**The Fermi velocity and density of states near the Fermi level of crystals of space group Fmmm**

The values in the table were not taken from experiment but calculated with LDA in SIESTA: they gave the Fermi velocity and density of states near the Fermi level of 7 crystals of space group Fmmm. All crystal structures had been relaxed beforehand with PBEsol. We obtained the mean atomic mass from the formula of each crystal, not from the calculations.

| crystal | mean Fermi velocity (×10⁵ m/s) | mean atomic mass (u) | DOS within 0.2 eV of the Fermi level (states/eV per atom) |
|---|---|---|---|
| MnFe2 | 3.1 | 56 | 1.21 |
| Fe2Co | 3.2 | 57 | 0.95 |
| TiMo2 | 4.7 | 80 | 1.03 |
| WMo2 | 7.4 | 125 | 0.58 |
| Ta2V | 4.1 | 138 | 1.45 |
| W2Mo | 7.5 | 155 | 0.52 |
| Ta2W | 5.8 | 182 | 0.90 |

The Fermi velocity was highest for W2Mo and lowest for MnFe2, with values of 7.5 ×10⁵ m/s and 3.1 ×10⁵ m/s. As a rule, though not without exceptions, the crystals with the higher Fermi velocity were those with the lower density of states near the Fermi level.

One exception was TiMo2. Its Fermi velocity of 4.7 ×10⁵ m/s was higher than the 3.2 ×10⁵ m/s of Fe2Co, but its density of states near the Fermi level of 1.03 states/eV per atom was higher than the 0.95 states/eV per atom of Fe2Co. Taking only the 3 crystals that contain tungsten, we obtained a mean Fermi velocity of 6.9 ×10⁵ m/s, compared with 3.8 ×10⁵ m/s for all others.